**Calculated band gaps of crystals of space group Cm**

For 9 crystals of space group Cm, the table gives the band gaps. The calculations used r2SCAN+rVV10 as implemented in VASP. Structural relaxation had been done with PBE before these calculations. The mean atomic mass follows directly from the formula and was not calculated.

| crystal | mean atomic mass (u) | band gap (eV) |
|---|---|---|
| AlInO3 | 38.0 | 2.43 |
| ScInO3 | 41.6 | 2.79 |
| Al3GaB2As5P | 48.2 | 0.45 |
| ScInS3 | 51.2 | 1.50 |
| Ge3C | 57.5 | 0.00 |
| Al8GaInAs10 | 57.5 | 1.68 |
| SiGe3 | 61.5 | 0.23 |
| ScInSe3 | 79.3 | 0.91 |
| W2MoSi4Ge2 | 80.1 | 0.00 |

Where the band gap is larger, the mean atomic mass is usually lower. Compare Al8GaInAs10 and Al3GaB2As5P. The band gap is 1.68 eV for Al8GaInAs10 and 0.45 eV for Al3GaB2As5P. The mean atomic mass of Al8GaInAs10, 57.5 u, is nevertheless higher than that of Al3GaB2As5P, 48.2 u. Crystals that contain indium (5 of them) have a mean band gap of 1.86 eV, compared with 0.17 eV for the others.